Overview of maximum shift of a host atom and density of states near the Fermi level in point defects in crystals that contain ruthenium

The table below lists the maximum shift of a host atom and density of states near the Fermi level of 12 point defects in crystals that contain ruthenium, all calculated with PBEsol in Quantum ESPRESSO.

| crystal | crystal structure | defect | max. shift of a host atom (Å) | DOS within 0.4 eV of the Fermi level (states/eV per atom) |
|---|---|---|---|---|
| ZrRu2 | P6_3/mmc | Ru vacancy (site 2 of 2), cell of 35 atoms | 0.0 | 1.01 |
| AlRu | R-3m | Al vacancy, −1.5% biaxial strain in the (111) plane, cell of 31 atoms | 0.1 | 0.82 |
| Ru2Si | Pnma | Ru-on-Si antisite, cell of 24 atoms | 0.2 | 0.73 |
| RuReB4 | P-6m2 | Re vacancy, cell of 23 atoms | 0.1 | 0.31 |
| ScRuP | P-62m | P-on-Ru antisite, cell of 27 atoms | 0.3 | 0.38 |
| ScRu | R-3m | Ru vacancy, +2% biaxial strain in the (111) plane, cell of 31 atoms | 0.0 | 0.85 |
| RuB2 | Pmmn | B interstitial, cell of 25 atoms | 0.1 | 0.28 |
| Ru | fcc | H interstitial, cell of 28 atoms | 0.0 | 0.95 |
| Ru4Pb4O13 | F-43m | Pb vacancy, cell of 41 atoms | 0.2 | 0.55 |
| Pd3Ru | P6_3/mmc | Pd-on-Ru antisite, cell of 24 atoms | 0.0 | 1.51 |
| LaRu2Si2 | I4/mmm | Si-on-Ru antisite, cell of 25 atoms | 0.1 | 0.56 |
| Ru3WO8 | Pmmm | Ru vacancy (site 1 of 3), cell of 23 atoms | 0.3 | 0.54 |

The highest density of states near the Fermi level in this set belongs to the Pd-on-Ru antisite in Pd3Ru (1.51 states/eV per atom). The lowest belongs to the B interstitial in RuB2 (0.28 states/eV per atom). As a rule of thumb for this set, the higher the density of states near the Fermi level, the smaller the maximum shift of a host atom, with some exceptions. An example that goes the other way: the density of states near the Fermi level of the Ru-on-Si antisite in Ru2Si (0.73 states/eV per atom) is higher than that of the Re vacancy in RuReB4 (0.31 states/eV per atom), and still the Ru-on-Si antisite in Ru2Si has a larger maximum shift of a host atom, 0.2 Å compared with 0.1 Å.